I ran PBEsol calculations in FLEUR for 15 crystals of four elements, and the table gives the minimum direct gaps that came out of them. For the structures themselves I relied on a prior relaxation with r2SCAN. Unlike the other columns, the mean atomic mass follows from the formula alone.

| crystal | structure | mean atomic mass (u) | minimum direct gap (eV) |
|---|---|---|---|
| YSc4GaN6 | P2/m | 35.21 | 0.2 |
| AlGaAu2S4 | I-4 | 77.36 | 0.3 |
| Sr6BiPN2 | Fm-3m | 79.37 | 0.4 |
| Al3AuAs2Se2 | P-4m2 | 73.21 | 0.5 |
| BaCdAsF | P4/nmm | 85.92 | 0.9 |
| ScAlBN3 | P-3m1 | 20.79 | 1.2 |
| ZnCdSn2O6 | R3 | 51.12 | 1.3 |
| Al4SeC2S | I-4 | 30.37 | 1.4 |
| Na3SbSeS3 | R3m | 45.74 | 1.7 |
| BaSn2PbO6 | P4/mmm | 67.79 | 1.8 |
| K2TaNbO6 | Cm | 44.80 | 2.4 |
| Y4HfTi3O14 | R-3m | 40.99 | 3.0 |
| SrZr2PbO6 | Cmmm | 57.33 | 3.1 |
| BaSrZr2O6 | Cmmm | 50.34 | 3.3 |
| La4LuSc3O12 | P-1 | 52.87 | 3.8 |

As far as this table goes, the minimum direct gap does not follow the mean atomic mass in any recognisable way.